We calculate the heat capacity at 300 K, formation energy and linear thermal expansion coefficient at 300 K of 8 crystals of four elements with PBEsol, running VASP, and collect the results in this table.

| crystal | structure | isobaric heat capacity at 300 K (J/(K·mol of atoms)) | formation energy (eV/atom) | linear thermal expansion at 300 K (×10⁻⁶/K) |
|---|---|---|---|---|
| MgHgTeSe | Pmm2 | 24 | −0.570 | 3.13 |
| Sc4Ni3PdSb4 | P-43m | 24 | −0.971 | 9.76 |
| AlGaCu2Se4 | I-4 | 23 | −0.532 | 7.18 |
| Nb4Fe4Sb3As | P-43m | 23 | −0.440 | 6.59 |
| La4SeSO4 | C2/m | 23 | −3.207 | 9.39 |
| Sr3CaZn2N4 | Amm2 | 22 | −0.678 | 12.77 |
| SrCa3Zn2N4 | Amm2 | 21 | −0.748 | 11.28 |
| NaLi2Co3O6 | C2/m | 19 | −1.503 | 12.02 |

The 3 crystals that contain selenium have a mean heat capacity at 300 K of 23 J/(K·mol of atoms). The others average 22 J/(K·mol of atoms). A higher heat capacity at 300 K generally goes with a smaller linear thermal expansion coefficient at 300 K in this table. Sc4Ni3PdSb4 and Nb4Fe4Sb3As run against this tendency: Sc4Ni3PdSb4 has the higher heat capacity at 300 K (24 J/(K·mol of atoms) against 23 J/(K·mol of atoms)), yet its linear thermal expansion coefficient at 300 K is larger (9.76 ×10⁻⁶/K against 6.59 ×10⁻⁶/K).